## Point defects in crystals that contain sulfur: gap between filled and empty levels, distance to the site's neighbours, change in volume per atom and maximum atomic spin moment

The table below lists the gap between filled and empty levels, distance to the site's neighbours, change in volume per atom and maximum atomic spin moment of 8 point defects in crystals that contain sulfur, all calculated with r2SCAN+rVV10 in the unnamed plane-wave code.

| crystal | crystal structure | defect | gap between filled and empty levels (eV) | mean distance to neighbours (Å) | change in volume (%) | max. spin moment of an atom (μB) |
|---|---|---|---|---|---|---|
| CuInS2 | I-42d | Cr-doped, cell of 40 atoms | 0.00 | 2.424 | 1.1 | 3.835 |
| SnS2 | CdI2 type | 16.7% Li | 0.00 | 2.531 | −4.0 | 0.390 |
| CdS | zinc blende | Pd-doped, cell of 32 atoms | 0.00 | 2.411 | −1.1 | 0.905 |
| ZrPtTeS3 | P3m1 | Fe-doped, cell of 24 atoms | 0.00 | 2.561 | −0.4 | 3.364 |
| PdSeS | P2_1/c | N-doped, cell of 24 atoms | 0.02 | 1.977 | −2.2 | 0.342 |
| Mg2ZnSe2S | Cmc2_1 | Cu-doped, cell of 48 atoms | 0.12 | 2.360 | −0.2 | 0.426 |
| FePS | P2_1/c | 12.5% Si | 0.25 | 2.299 | 0.9 | 1.071 |
| ZnS | P6_3mc | Mn-doped, cell of 36 atoms | 2.32 | 2.385 | 0.6 | 4.302 |

If you plot the distance to the site's neighbours against the gap between filled and empty levels, most points follow a falling trend, so a larger gap between filled and empty levels usually means a smaller distance to the site's neighbours. You can see an exception in Mn-doped ZnS and N-doped PdSeS: Mn-doped ZnS has the larger gap between filled and empty levels of the two, 2.32 eV compared with 0.02 eV, and still its distance to the site's neighbours (2.385 Å) is larger than that of N-doped PdSeS (1.977 Å).